Listed below are the gap between filled and empty levels and maximum atomic spin moment of 14 point defects in crystals that contain nitrogen. None of the values is taken from experiment: each was calculated with r2SCAN+D3(BJ)-ATM, with the unnamed plane-wave code used for the runs. The crystal structures had been relaxed with r2SCAN before these calculations were made.

```
crystal     crystal structure                                      defect  gap between filled and empty levels (eV)  max. spin moment of an atom (μB)
YSc2In2N5                Imm2                   C-doped, cell of 30 atoms                                     0.142                               0.5
Li2PNO2                Cmc2_1            N interstitial, cell of 49 atoms                                     1.519                               0.2
AlGa3P2N2                  Cm  Ga vacancy (next to 2 N), cell of 31 atoms                                     0.000                               0.2
Ca2Mg4AsN3                 Cm                  La-doped, cell of 30 atoms                                     0.201                               0.1
ScAl2GaN4                  Pm            N interstitial, cell of 33 atoms                                     0.861                               0.2
YSc5In2N8                 R3m                  Si-doped, cell of 48 atoms                                     0.295                               0.2
ZnN6                       C2           Ag interstitial, cell of 29 atoms                                     0.599                               0.1
Sr6AlGaN6                 P-6                   C-doped, cell of 28 atoms                                     0.501                               0.5
Sr6GaN5              P6_3/mcm                   C-doped, cell of 24 atoms                                     0.608                               0.4
Si2Ge3SnN8                 Pm  Ge vacancy (site 3 of 3), cell of 27 atoms                                     0.000                               0.7
ScInN2                 Pmn2_1                   C-doped, cell of 32 atoms                                     0.979                               0.5
GaAlN2                     Cm  Ga vacancy (site 1 of 3), cell of 35 atoms                                     0.440                               0.5
Al3GaIn2N6               P3m1                   C-doped, cell of 36 atoms                                     0.242                               0.4
Ta3N5                    Cmcm                  Re-doped, cell of 48 atoms                                     0.381                               0.9
```

If the crystals are sorted by maximum atomic spin moment, the values of gap between filled and empty levels show no recognisable trend.